The table lists the density of states near the Fermi level and mean nearest-neighbour distance of 10 crystals that contain bismuth, all calculated with PBE in VASP.

```
crystal	structure	DOS within 0.2 eV of the Fermi level (states/eV per atom)	mean nearest-neighbour distance (Å)
Mg2BiBr	R-3m	0.142	2.9867
Sr2AlCdBi4	I-4m2	0.245	3.2420
AlInBiP	P3m1	0.246	2.6157
BiSbO4	P-4m2	0.262	2.1819
Ga3BiN2	I-4m2	0.325	2.1835
In2Pd2Bi	P3m1	0.455	2.8131
PtBi	NiAs type	0.482	2.8486
RhBiSO2	P4mm	0.486	2.1604
MgNiBi	half-Heusler	0.493	2.7174
Ba2Bi	I4/mmm	0.612	3.6427
```

At 0.612 states/eV per atom, the density of states near the Fermi level of Ba2Bi is the highest in the table. At the other end stands Mg2BiBr, whose density of states near the Fermi level of 0.142 states/eV per atom is the lowest. For these crystals, there is no evident connection between the mean nearest-neighbour distance and the density of states near the Fermi level. BiSbO4 and RhBiSO2 have nearly the same mean nearest-neighbour distance, 2.1819 Å and 2.1604 Å, but clearly different densities of states near the Fermi level, 0.262 states/eV per atom and 0.486 states/eV per atom.